What you see in the table are the maximum zone-centre phonon frequency without LO shift, elastic constant C13, elastic constant C12 and mean nearest-neighbour distance of 17 crystals that contain magnesium, calculated with MACE-MPA-0 using MACE.

```
crystal,"max. phonon at Γ, no LO shift (cm⁻¹)",C13 (GPa),C12 (GPa),mean nearest-neighbour distance (Å)
MgSiO3 (R-3),752,75,141.77,1.829
Mg2TiSnO6 (R3),661,83,124.46,1.993
Mg2HfTiO6 (R3),669,75,122.00,1.981
MgHfAl2O6 (P-3m1),876,156,110.77,1.909
MgZn4CoO6 (P3m1),525,94,109.89,1.997
Mg4SiSnO8 (I-4),818,84,93.63,1.857
Ca2MgO3 (P-3m1),545,56,73.31,2.305
Mg2GeO4 (P-3m1),735,57,72.63,1.872
MgCd4S5 (R3m),344,35,46.23,2.540
Mg2Mn4SeS5 (P3m1),332,36,41.74,2.461
SrMgCuBi2 (P3m1),239,33,32.17,2.944
Mg4SiPb (R3m),232,25,31.77,2.827
MgPbS2 (P3m1),288,25,27.31,2.576
CaMgZr2P4 (P4/mmm),369,33,26.05,2.683
BaMg4 (I4/mmm),214,20,22.68,3.188
MgPbSeC (R3m),446,20,21.85,2.362
LiMg2Sc3In2 (P-4m2),287,43,-0.09,3.031
```

The elastic constant C12 is highest for MgSiO3 (141.77 GPa) and lowest for LiMg2Sc3In2 (−0.09 GPa). Roughly speaking, the crystals that have the higher elastic constant C12 are also the ones with the higher elastic constant C13, though there are exceptions.

Mg4SiPb and LiMg2Sc3In2 go against the trend. Mg4SiPb has the higher elastic constant C12 of the two (31.77 GPa versus −0.09 GPa), but its elastic constant C13 of 25 GPa is lower than the 43 GPa we get for LiMg2Sc3In2. There is a further exception when you compare MgSiO3 with MgZn4CoO6. The elastic constant C12 of MgSiO3 is higher (141.77 GPa versus 109.89 GPa). Its elastic constant C13 is nevertheless lower, 75 GPa against 94 GPa for MgZn4CoO6. For MgHfAl2O6 and MgZn4CoO6 the elastic constant C12 is almost equal, 110.77 GPa versus 109.89 GPa. The elastic constant C13 is not: 156 GPa versus 94 GPa. Averaged over the 8 crystals that contain oxygen, the elastic constant C12 is 106.06 GPa. Over the remaining crystals it is 27.75 GPa.